**Point defects in crystals that contain lead: gap between filled and empty levels, defect formation energy, maximum shift of a host atom and outward shift of the neighbours**

The values in the table come from PBEsol calculations in Quantum ESPRESSO 7.5 and give the gap between filled and empty levels, defect formation energy, maximum shift of a host atom and outward shift of the neighbours of 13 point defects in crystals that contain lead.

```
crystal	crystal structure	defect	gap between filled and empty levels (eV)	defect formation energy (eV)	max. shift of a host atom (Å)	mean outward shift of neighbours (Å)
HgPbS2	R3m	Hg vacancy, cell of 27 atoms	0.000	2.01	1.043	0.116
ZrTi2Pb3O9	Cm	Pb vacancy (5-fold site), cell of 29 atoms	0.000	4.75	0.557	0.139
SnPbSeS	Pmm2	S vacancy, cell of 31 atoms	0.000	1.82	0.545	-0.127
Au2Pb	I4_1/amd	Pb vacancy, −0.8% biaxial strain in the (001) plane, cell of 23 atoms	0.000	0.98	0.384	-0.067
Pb5TeS4	I4/m	Pb vacancy (next to 4 S and 2 Te), cell of 29 atoms	0.000	1.83	0.365	0.028
Pb6Te2Se3S	Pm	Se-on-Pb antisite (site 2 of 6), cell of 24 atoms	0.451	1.87	0.318	0.119
Si5PbC6	P3m1	Si-on-C antisite (site 2 of 6), cell of 36 atoms	0.102	2.78	0.289	0.273
Sn2PbTe2Se	P3m1	Sn vacancy (next to 6 Te), cell of 23 atoms	0.000	1.05	0.231	-0.074
Pb5TeSe4	R-3m	Se vacancy (site 1 of 2), cell of 29 atoms	0.203	2.18	0.142	-0.094
Sr2PbO4	Pbam	Pb-on-Sr antisite, cell of 28 atoms	1.098	3.90	0.095	0.025
Pb5Se2S3	R-3m	S vacancy (site 1 of 2), cell of 29 atoms	0.178	2.07	0.087	-0.065
SnPbTeS	R3m	Sn-on-Pb antisite, cell of 28 atoms	0.256	0.17	0.062	-0.052
Pb2SeS	R-3m	Se-on-S antisite, cell of 28 atoms	0.147	0.07	0.059	0.058
```

Where the maximum shift of a host atom is larger, the gap between filled and empty levels is mostly smaller. Compared with the Se-on-S antisite in Pb2SeS, the Se-on-Pb antisite in Pb6Te2Se3S has a larger maximum shift of a host atom, 0.318 Å against 0.059 Å, but a gap between filled and empty levels that is larger, 0.451 eV against 0.147 eV. The energies given are for neutral defects whose atoms are exchanged with the pure elements.